Below are the density and lattice parameter a of 6 crystals of space group P6_3/m that contain nitrogen. These were computed, not measured. We used PBE as run in Quantum ESPRESSO 7.5. The mean atomic mass came from the formula alone, not from the calculations.

```
crystal,mean atomic mass (u),density (g/cm³),a (Å)
Sn3N4,58.88,5.7,8.94
Ge3N4,39.13,5.1,8.13
Sr3CrN3,50.98,4.3,7.82
Si3N4,20.04,3.1,7.67
Sr3AlN3,47.41,4.0,7.65
Sr3GaN3,53.51,4.6,7.61
```

The density was highest for Sn3N4 (5.7 g/cm³) and lowest for Si3N4 (3.1 g/cm³). We saw a tendency in the table. Where the mean atomic mass was higher, the density was mostly higher too.

An exception appeared with Sr3CrN3. Its mean atomic mass of 50.98 u exceeded the 39.13 u of Ge3N4. Its density of 4.3 g/cm³ was nonetheless lower than that of Ge3N4, which was 5.1 g/cm³. More room per atom made Sr3CrN3 the less dense crystal. Its volume per atom was 19.842 Å³, against 12.721 Å³ for Ge3N4. The heavier atoms of Sr3CrN3 did not outweigh this. Density is mean atomic mass over volume per atom. The series Si3N4 3.1 g/cm³, Ge3N4 5.1 g/cm³, Sn3N4 5.7 g/cm³ replaced one element by the next in its group. Each step raised the density.